Below are 10 crystals that contain nitrogen. We calculated their transverse speed of sound, Young's modulus and bulk modulus with r2SCAN, using the unnamed plane-wave code.

```
crystal           transverse speed of sound (km/s)  Young's modulus (GPa)  bulk modulus (GPa)
W2N (P-31m)                                  2.749                    348               352.0
TaMoN2 (P-6m2)                               4.000                    492               356.8
ZnSiN2 (R3m)                                 4.555                    255               188.6
ScInN2 (P-3m1)                               3.421                    171               159.6
NbSi3N4 (Pm-3m)                              3.918                    198               199.6
Zr4CN3 (Pm-3m)                               4.869                    411               256.5
AlIn3N4 (R-3m)                               3.862                    290               203.2
Ca3GeN (Pm-3m)                               3.600                     99                60.9
LaN (rock salt)                              3.247                    182               131.2
ZrHf2C2N (P-3m1)                             4.212                    459               249.1
```

The bulk modulus is highest for TaMoN2 (356.8 GPa) and lowest for Ca3GeN (60.9 GPa). Crystals with a higher Young's modulus tend to have a higher bulk modulus as well. Not all crystals follow it. ZrHf2C2N has a higher Young's modulus than W2N, 459 GPa versus 348 GPa. Its bulk modulus, however, is lower: 249.1 GPa versus 352.0 GPa.